A table of density, mean nearest-neighbour distance and formation energy for crystals of three elements

I calculated the density, mean nearest-neighbour distance and formation energy of 8 crystals of three elements with r2SCAN+D3(BJ). The program used was the unnamed code. The results are collected in the table.

| crystal | structure | density (g/cm³) | mean nearest-neighbour distance (Å) | formation energy (eV/atom) |
|---|---|---|---|---|
| Ta2Al5Ag | P4/mmm | 7.8 | 2.7376 | −0.112 |
| Pt3Te4Se2 | R3 | 9.9 | 2.6212 | −0.419 |
| Ti3VSi4 | Pmmm | 4.7 | 2.5574 | −0.525 |
| Ba6GaN5 | P6_3/mcm | 5.4 | 2.4582 | −0.672 |
| Au2SO4 | Fddd | 7.2 | 1.6532 | −0.678 |
| HfSn3S8 | P-4m2 | 4.9 | 2.4667 | −0.681 |
| ZrTiS4 | C2/m | 3.5 | 2.4562 | −1.712 |
| NbSO | Pm | 4.7 | 2.1780 | −1.839 |

The highest density in the table belongs to Pt3Te4Se2 (9.9 g/cm³). The lowest density belongs to ZrTiS4 (3.5 g/cm³). Crystals with a higher density tend to have a higher formation energy as well. This is a general trend and not a strict rule. Comparing Au2SO4 and Ti3VSi4 shows an exception. The density is higher for Au2SO4 (7.2 g/cm³) than for Ti3VSi4 (4.7 g/cm³). The formation energy, however, is lower for Au2SO4 (−0.678 eV/atom) than for Ti3VSi4 (−0.525 eV/atom).